Using CP2K 2026.2 at the PBEsol level, we obtain the surface energy and minimum direct gap of 8 films with (11-20) faces, listed in the table.

| crystal | crystal structure | film | surface energy (J/m²) | minimum direct gap (eV) |
|---|---|---|---|---|
| YCuSO(11-20) | R3m | 5.7 Å | 1.0 | 1.584 |
| CsInO2(11-20) | P6_3/mmc | 5.1 Å | 0.5 | 1.741 |
| AlGa2N3(11-20) | P3m1 | 7.9 Å | 2.1 | 1.781 |
| Li2TaSbO6(11-20) | R-3 | 10.3 Å | 1.4 | 2.307 |
| AlGaO3(11-20) | R3m | 6.2 Å | 1.5 | 2.318 |
| Tl3IBr2(11-20) | P-6m2 | 4.5 Å | 0.1 | 2.875 |
| RbYS2(11-20) | R-3m | 4.1 Å | 0.5 | 2.932 |
| LaYO3(11-20) | P3m1 | 3.8 Å | 1.1 | 3.217 |

For these crystals, knowing the minimum direct gap tells us little about the surface energy. The minimum direct gap spans from 1.584 eV for YCuSO(11-20) to 3.217 eV for LaYO3(11-20).